Below are the extinction coefficient at 193 nm, onset of strong absorption and median optical transition energy for 15 crystals of three elements, calculated with r2SCAN (shifted to the r2SCANh gap) as implemented in VASP 6.6.1. Unlike the other columns, the mean atomic mass is simply worked out from the formula.

```
crystal           extinction coefficient at 193 nm  onset of absorption above 10 per μm (eV)  median optical transition energy (eV)  mean atomic mass (u)
ZnSiO3 (R3c)                                 0.059                                      7.06                                 13.829                    28
ZnGeO3 (R3c)                                 0.307                                      4.89                                 11.481                    37
Ba2SnO4 (I4/mmm)                             0.432                                      5.15                                 10.105                    65
LiVO3 (R-3)                                  0.800                                      4.09                                  7.091                    21
VCuO3 (R-3)                                  1.263                                      1.60                                  2.502                    32
CuBSe2 (I-42d)                               1.268                                      3.29                                  5.768                    58
ScCuS2 (P-4m2)                               1.331                                      2.99                                  5.451                    43
VAgO3 (R-3)                                  1.383                                      2.77                                  5.188                    41
VAuO3 (R-3)                                  1.423                                      2.06                                  3.862                    59
YCuS2 (P-4m2)                                1.451                                      3.18                                  6.195                    54
CuInS2 (P-4m2)                               1.471                                      2.37                                  5.614                    61
MgPbP2 (I-42d)                               2.434                                      1.97                                  3.851                    73
Mg2AsP7 (P1)                                 2.584                                      2.75                                  5.277                    34
MgAs2P2 (P2_1/c)                             2.666                                      2.38                                  4.924                    47
MgAs3P (Pc)                                  2.745                                      2.23                                  4.635                    56
```

- The extinction coefficient at 193 nm and the onset of strong absorption broadly run against each other here: where the first is higher, the second is usually lower.
- This does not hold for Mg2AsP7 and VCuO3: the extinction coefficient at 193 nm of Mg2AsP7 is higher (2.584 compared with 1.263), but its onset of strong absorption is higher, 2.75 eV against 1.60 eV.
- In the sequence VCuO3 1.263, VAgO3 1.383, VAuO3 1.423, each step down the group gives a larger value of the extinction coefficient at 193 nm.
- Averaged over the 4 entries that contain phosphorus, the extinction coefficient at 193 nm is 2.607, while the remaining crystals average 1.017.